Below are the Fermi velocity, density and volume per atom of 12 crystals of three elements. They were calculated with PBEsol. The program was Quantum ESPRESSO.

| crystal | mean Fermi velocity (×10⁵ m/s) | density (g/cm³) | volume per atom (Å³) |
|---|---|---|---|
| YTlAu2 (Heusler) | 8.78 | 13.6 | 21.0 |
| TiNbN2 (R3m) | 4.17 | 5.6 | 12.4 |
| MgGeSb2 (R3m) | 3.86 | 4.5 | 31.5 |
| NiCu2Ir (P4mm) | 2.78 | 13.2 | 11.9 |
| LaNbC2 (P4/mmm) | 4.50 | 7.3 | 14.5 |
| Al2NiAg (Heusler) | 10.90 | 6.7 | 13.7 |
| ZrVC (R3m) | 3.08 | 6.3 | 13.5 |
| CoNi2Cu (P2/m) | 2.45 | 9.4 | 10.6 |
| MnNi2Pt (Pmm2) | 2.44 | 12.4 | 12.3 |
| NiCu2Ag (R-3m) | 5.46 | 9.7 | 12.5 |
| Ga2SbN (R3m) | 5.98 | 6.2 | 18.4 |
| NiPtRu2 (Pmmm) | 2.99 | 14.5 | 13.1 |

In most cases, the crystal with the larger volume per atom also has the higher Fermi velocity. MgGeSb2 and Al2NiAg form an exception. MgGeSb2 has the larger volume per atom of the two, with 31.5 Å³ against 13.7 Å³. Its Fermi velocity, however, is lower, with 3.86 ×10⁵ m/s against 10.90 ×10⁵ m/s. MgGeSb2 has the largest volume per atom in the table, at 31.5 Å³. CoNi2Cu has the smallest, at 10.6 Å³.